Worked example: surface energy and mean nearest-neighbour distance for films with (100) faces

The table lists 16 films with (100) faces together with their surface energy and mean nearest-neighbour distance. All values were calculated with PBEsol in VASP.

| crystal | crystal structure | film | surface energy (J/m²) | mean nearest-neighbour distance (Å) |
|---|---|---|---|---|
| CoNiB2(100) | C2/m | 7.2 Å | 2.5 | 1.9370 |
| GaInSb2(100) | Pmn2_1 | 4.4 Å | 0.4 | 2.6526 |
| Ga2InSbP2(100) | I-4m2 | 6.2 Å | 0.7 | 2.4495 |
| Al2InSb3(100) | Imm2 | 4.4 Å | 0.5 | 2.6563 |
| NbS2(100) | rutile | 12.0 Å | 0.6 | 2.3665 |
| Ni7RuSi4(100) | C2/m | 5.1 Å | 2.3 | 2.2721 |
| AlAg3(100) | I4/mmm | 4.0 Å | 1.1 | 2.7063 |
| Ta2NbC3(100) | C2/m | 6.7 Å | 1.8 | 2.1486 |
| W4Mo(100) | C2/m | 12.9 Å | 3.8 | 2.6214 |
| ZrTiO4(100) | I-4m2 | 3.9 Å | 0.7 | 1.8981 |
| Mn2Cu3(100) | C2/m | 7.3 Å | 2.1 | 2.4998 |
| TaWO4(100) | Cmmm | 3.5 Å | 1.4 | 1.9544 |
| LiLaSb2(100) | P4/nmm | 6.5 Å | 1.0 | 2.8835 |
| AlIn2Cu3O6(100) | C2/m | 21.1 Å | 1.8 | 1.8784 |
| Al5As4P(100) | I-4 | 13.4 Å | 1.4 | 2.4196 |
| Cu2IN(100) | C2 | 7.0 Å | 0.4 | 1.9661 |

Consider only the 4 crystals that contain antimony. Their mean surface energy comes to 0.7 J/m². The remaining crystals give a mean of 1.7 J/m². Now we compare the surface energy with the mean nearest-neighbour distance. In this table, no clear relation between them can be seen.